### Calculated band gaps of crystals that contain oxygen

Calculations with PBEsol in GPAW 26.7.0 supply the band gaps of 13 crystals that contain oxygen, and these values make up the table below. It should be mentioned that the crystal structures had been relaxed with r2SCAN before these values were calculated. The mean atomic mass is given for reference. It is determined by the formula rather than by the calculations.

| crystal | band gap (eV) | mean atomic mass (u) |
|---|---|---|
| InBO3 (R-3c) | 2.75 | 34.7 |
| HfTiW2O8 (Pmmm) | 0.00 | 60.2 |
| Cs2TaNbO6 (Pmm2) | 1.86 | 63.6 |
| MgO (rock salt) | 4.70 | 20.2 |
| TiO2 (I4_1/amd) | 1.97 | 26.6 |
| TiO2 (P3_121) | 3.25 | 26.6 |
| TiSiO4 (Cmmm) | 0.88 | 23.3 |
| LiGeBO4 (I-4) | 4.76 | 22.1 |
| HfTi2TaO8 (C2/m) | 0.00 | 48.6 |
| Si2N2O (Cmc2_1) | 5.22 | 20.0 |
| Hf3SnO8 (P-1) | 3.75 | 65.2 |
| Ru2Bi2O7 (Fd-3m) | 0.00 | 66.6 |
| ZnCdRh4O8 (F-43m) | 0.64 | 51.2 |

The 5 crystals that contain titanium have a mean band gap of 1.22 eV, the others one of 2.96 eV. In most cases, the crystals whose mean atomic mass is higher are those whose band gap is smaller. Consider, as a counterexample, Hf3SnO8 and TiSiO4. The mean atomic mass is 65.2 u for Hf3SnO8 and 23.3 u for TiSiO4, whereas the band gap is 3.75 eV and 0.88 eV, so the band gap of Hf3SnO8 is larger despite its higher mean atomic mass. A further exception should be recorded. Of Cs2TaNbO6 and HfTi2TaO8, it is Cs2TaNbO6 that has the higher mean atomic mass (63.6 u, compared with 48.6 u for HfTi2TaO8). Nevertheless, its band gap is larger, with 1.86 eV for Cs2TaNbO6 and 0.00 eV for HfTi2TaO8.